Data brief: band gap and effective electron mass of crystals of space group Amm2

Calculated values of band gap and effective electron mass are given for 6 crystals of space group Amm2. The calculations used LDA in GPAW 26.7.0. Structures come from an earlier relaxation with r2SCAN. The mean atomic mass is fixed by the formula and does not depend on the calculations.

```
crystal     band gap (eV)  electron mass (mₑ)  mean atomic mass (u)
GaIn3P4             0.384                0.04                 67.26
Ga4As3P             0.576                0.04                 66.83
Sc2AlGaAs4          0.462                0.40                 60.79
AlGa2InP4           1.187                0.19                 50.64
HfTiAl4O10          3.118                3.84                 30.89
NaLiMg2F6           6.904                0.57                 19.25
```

On the whole, the mean atomic mass falls as the band gap rises. Compare Ga4As3P with Sc2AlGaAs4: the band gap is 0.576 eV against 0.462 eV, so larger for Ga4As3P, while the mean atomic mass of Ga4As3P is higher, 66.83 u against 60.79 u.

With LDA, calculated band gaps are generally underestimated relative to measurement.